**Crystals that contain arsenic: elastic constant C12 and Young's modulus**

The table lists 11 crystals that contain arsenic together with their elastic constant C12 and Young's modulus, calculated with PET-MAD-S 1.6 in UPET 0.3.1.

```
crystal       structure  C12 (GPa)  Young's modulus (GPa)
Sr2TlAsI2         P-6m2       21.9                     28
Al8SbAs3P4          R3m       41.9                    102
Nb5MoAs3C3         P3m1      118.0                    245
Al2GaAs3          I-4m2       23.7                    100
Zn2Pb2As3P          R3m       35.8                     74
AlGa2In3As6        P3m1       42.9                     81
Zr2Hf2AsC3         R-3m       84.2                    317
Nb2Mo2As3C         P3m1       88.7                    300
ScAlIn4As2N4       P3m1       76.7                     81
MgAl2As2           R-3m       39.6                     88
Al2GaBAs4          P3m1       48.6                    121
```

Crystals with a higher elastic constant C12 tend to have a higher Young's modulus as well. An exception is ScAlIn4As2N4 compared with Al8SbAs3P4. Although ScAlIn4As2N4 has the higher elastic constant C12, 76.7 GPa against 41.9 GPa, its Young's modulus of 81 GPa is lower than the 102 GPa of Al8SbAs3P4. The elastic constant C12 ranges from 21.9 GPa for Sr2TlAsI2 to 118.0 GPa for Nb5MoAs3C3. A mean elastic constant C12 of 97.0 GPa is found for the 3 crystals that contain carbon, and one of 41.4 GPa for the rest.